Calculations with rev-vdW-DF2 in Quantum ESPRESSO gave the Fermi velocity and density of states near the Fermi level of 14 crystals of two elements. The table shows the results. A separate relaxation with PBEsol gave the crystal structures used here. The mean atomic mass is not a calculated result. It follows from the formula.

| crystal | mean Fermi velocity (×10⁵ m/s) | DOS within 0.2 eV of the Fermi level (states/eV per atom) | mean atomic mass (u) |
|---|---|---|---|
| ZrAg (CsCl type) | 3.0 | 1.48 | 99.55 |
| TiW2 (CdI2 type) | 3.8 | 1.05 | 138.52 |
| ZrAg (R-3m) | 3.8 | 1.04 | 99.55 |
| RuMo (WC type) | 5.2 | 0.89 | 98.51 |
| ZrAg (P4/nmm) | 5.0 | 0.56 | 99.55 |
| ZnN2 (I4/mmm) | 5.6 | 0.55 | 31.13 |
| InP (rock salt) | 7.5 | 0.52 | 72.90 |
| MgN2 (I4/mmm) | 4.2 | 0.51 | 17.44 |
| W2Mo (CdI2 type) | 8.0 | 0.50 | 154.54 |
| SrN2 (I4/mmm) | 5.2 | 0.50 | 38.54 |
| NbW2 (CdI2 type) | 8.3 | 0.45 | 153.53 |
| TaW2 (CdI2 type) | 7.9 | 0.43 | 182.88 |
| ZrN (rock salt) | 10.3 | 0.33 | 52.62 |
| Al3Ni (R-3m) | 6.9 | 0.31 | 34.91 |

The density of states near the Fermi level and the Fermi velocity tend to move in opposite directions. A higher density of states near the Fermi level usually goes with a lower Fermi velocity. W2Mo and Al3Ni break the pattern. The density of states near the Fermi level is 0.50 states/eV per atom for W2Mo and 0.31 states/eV per atom for Al3Ni. The Fermi velocity is 8.0 ×10⁵ m/s for W2Mo and 6.9 ×10⁵ m/s for Al3Ni, so that of W2Mo is higher.

The mean Fermi velocity is 3.9 ×10⁵ m/s for the 3 crystals that contain silver. It is 6.6 ×10⁵ m/s for the remaining ones. InP and MgN2 match closely in density of states near the Fermi level (0.52 states/eV per atom, 0.51 states/eV per atom). Yet the Fermi velocity of InP is 7.5 ×10⁵ m/s, while that of MgN2 is 4.2 ×10⁵ m/s.